The table lists the electron affinity and net spin moment per atom of 13 films that contain oxygen, calculated with r2SCAN in VASP. All structures had been relaxed with PBEsol prior to the calculations.

```
crystal,crystal structure,film,electron affinity (eV),net moment per atom (μB)
CrO2(001),P4_2/mnm,7.2 Å,6.31,0.67
Ba2CuP2Se2O6(001),–,"13 Å, Se at the surface",6.11,0.08
TiVO4(100),Cmmm,12.9 Å,5.96,0.17
Ba2CuP2O8(001),–,"13 Å, O at the surface",4.22,0.08
VO2(001),P4_2/mnm,4.2 Å,4.98,0.11
Ti3O5(001),Cmcm,5.0 Å,3.68,0.00
Sm2TeO2(101),I4/mmm,3.8 Å,3.60,2.00
NbVO4(010),Pmma,3.9 Å,4.33,0.33
NiWO4(001),P2/c,4.9 Å,5.33,0.33
Ta2FeO6(100),P4_2/mnm,4.8 Å,4.81,0.44
NiP2O6(11-20),P-31m,6.7 Å,5.43,0.22
TiNbO4(010),Pnc2,9.3 Å,4.55,0.00
Ba2CuP2S2O6(001),–,"13 Å, S at the surface",6.43,0.08
```

Sorting by the electron affinity gives no recognizable order in the net spin moment per atom.